**Computed density, mean nearest-neighbour distance and formation energy for a set of crystals that contain molybdenum**

In this example, 10 crystals that contain molybdenum are compared. Their density, mean nearest-neighbour distance and formation energy were calculated with MACE-MPA-0, using MACE. The mean atomic mass is not calculated in the same way as the other columns. It is obtained from the formula alone.

```
crystal	structure	density (g/cm³)	mean nearest-neighbour distance (Å)	mean atomic mass (u)	formation energy (eV/atom)
TaNbMo6	P4/mmm	10.8	2.767	106.19	-0.09
WMo3	P2/m	12.4	2.733	117.92	0.00
AlMo3	R-3m	8.5	2.715	78.71	-0.04
VMo	Cmmm	8.3	2.637	73.45	-0.10
TiW2MoSi8	P-1	7.5	2.604	61.35	-0.43
ZrMoP	P-62m	7.6	2.587	72.72	-1.00
MoAs	NiAs type	8.9	2.546	85.44	-0.20
WMo2C3	P-6m2	11.1	2.184	68.63	-0.11
TiMoC	I-4m2	6.6	2.074	51.94	-0.40
CrMoB2	I4_1md	7.5	2.027	42.39	-0.49
```

For WMo3, the formation energy is highest in the table, at 0.00 eV/atom. For ZrMoP, it is lowest, at −1.00 eV/atom. When the crystals are compared in pairs, the one with the higher mean atomic mass usually also has the higher formation energy. Not all crystals follow the trend, as ZrMoP and TiMoC show. The mean atomic mass is higher for ZrMoP (72.72 u versus 51.94 u), but the formation energy of ZrMoP, −1.00 eV/atom, is lower than that of TiMoC, −0.40 eV/atom.